## Elastic constant C11, elastic constant C12, density and volume per atom of crystals of three elements

Here are 11 crystals of three elements, and for each one we've got the elastic constant C11, elastic constant C12, density and volume per atom, computed with SevenNet-0 using SevenNet.

| crystal | structure | C11 (GPa) | C12 (GPa) | density (g/cm³) | volume per atom (Å³) |
|---|---|---|---|---|---|
| Hg6TeSe5 | P3m1 | 49.4 | 37 | 7.5 | 31.86 |
| AgAu5Sn6 | P-3m1 | 71.4 | 65 | 10.4 | 23.93 |
| CuAu5Sn6 | P-3m1 | 77.8 | 66 | 10.6 | 23.06 |
| VFeBi | half-Heusler | 138.3 | 73 | 9.9 | 17.64 |
| ZnCdO2 | R3m | 144.2 | 80 | 6.0 | 14.62 |
| Zn4SnO5 | R3m | 110.4 | 112 | 5.6 | 13.53 |
| Al2NiCu | P3m1 | 186.2 | 121 | 5.4 | 13.53 |
| ZrAlC2 | R-3m | 421.8 | 160 | 5.1 | 11.53 |
| Ga3InN4 | Pm-3m | 351.7 | 206 | 7.2 | 10.91 |
| Co2RhMo | P3m1 | 271.3 | 225 | 10.1 | 13.06 |
| ZrHfN2 | P4/nmm | 388.0 | 240 | 10.3 | 12.00 |

Volume per atom and elastic constant C11 mostly pull in opposite directions in this table. One exception is ZnCdO2 against Zn4SnO5: ZnCdO2 has the larger volume per atom (14.62 Å³ versus 13.53 Å³), but its elastic constant C11 is higher, 144.2 GPa versus 110.4 GPa. Hg6TeSe5 has the largest volume per atom here, 31.86 Å³. At the other end is Ga3InN4, with 10.91 Å³.